For 11 point defects in crystals that contain tin, the distance to the site's neighbours and density of states near the Fermi level were calculated with PBEsol using the unnamed plane-wave code, and the results are given below.

| crystal | crystal structure | defect | mean distance to neighbours (Å) | DOS within 0.4 eV of the Fermi level (states/eV per atom) |
|---|---|---|---|---|
| ZrTiSnSe6 | – | 8.33% I, sheet | 3.01 | 0.2 |
| Au5Sn | R32 | 2.5% Ga | 2.93 | 0.3 |
| Nb3Sn | Pm-3n | Ge-doped, cell of 32 atoms | 2.85 | 1.1 |
| CuPd2Sn | P4/mmm | 25% Pb | 2.82 | 0.4 |
| SiSn | R3m | Sb-doped, cell of 32 atoms | 2.80 | 0.2 |
| IrSn2 | fluorite | In-doped, cell of 24 atoms | 2.78 | 0.4 |
| Ge3Sn5 | P-43m | As-doped, cell of 32 atoms | 2.72 | 0.1 |
| CuAuSn2 | P3m1 | Li-doped, cell of 36 atoms | 2.71 | 0.3 |
| Ni3Au3Sn2 | R-3m | 8.33% Zn | 2.64 | 0.5 |
| Sn | diamond | B-doped, cell of 32 atoms | 2.32 | 0.1 |
| TaSi2SnC2 | Imm2 | 10% N | 1.89 | 0.3 |

No clear relation between the density of states near the Fermi level and the distance to the site's neighbours is seen in this table. Among the listed crystals, the distance to the site's neighbours of ZrTiSnSe6 with 8.33% I is largest and that of TaSi2SnC2 with 10% N is smallest, with 3.01 Å and 1.89 Å respectively.